**Mean nearest-neighbour distance, formation energy and density of crystals of space group I4_1md that contain oxygen**

Below are the calculated mean nearest-neighbour distance, formation energy and density of 12 crystals of space group I4_1md that contain oxygen. The calculations used MACE-MPA-0 as implemented in MACE. The mean atomic mass is not a result of the calculations, but follows directly from the chemical formula.

```
crystal  mean nearest-neighbour distance (Å)  mean atomic mass (u)  formation energy (eV/atom)  density (g/cm³)
HfSiO4                                1.8194                    45                       −3.09              7.3
TiSnO4                                1.9825                    38                       −2.46              5.5
SiPbO4                                1.8261                    50                       −1.70              7.2
HfSnO4                                2.0928                    60                       −2.73              7.9
GeSnO4                                1.9313                    43                       −1.76              6.3
Ba2O3                                 2.2085                    65                       −2.19              5.5
ZrSnO4                                2.1035                    46                       −2.60              5.8
ScTaO4                                2.0027                    48                       −3.34              6.6
TiGeO4                                1.9144                    31                       −2.46              5.0
SiGeO4                                1.7967                    27                       −2.27              5.1
IrRuO4                                1.9794                    60                       −1.06              9.0
NbNO                                  1.9631                    41                       −1.68              5.0
```

There is a general tendency for a higher mean atomic mass to go with a higher density. The tendency does not hold for Ba2O3 and HfSiO4. Although the mean atomic mass of Ba2O3 is higher (65 u compared with 45 u), its density of 5.5 g/cm³ is lower than the 7.3 g/cm³ of HfSiO4.

It may seem surprising that Ba2O3 is less dense than HfSiO4 while having heavier atoms. The explanation is the volume per atom: 19.55 Å³ for Ba2O3 against 10.30 Å³ for HfSiO4, which more than makes up for the extra mass. Within the series TiSnO4 5.5 g/cm³, ZrSnO4 5.8 g/cm³, HfSnO4 7.9 g/cm³, where one element is replaced by the next one down its group, the density increases every time.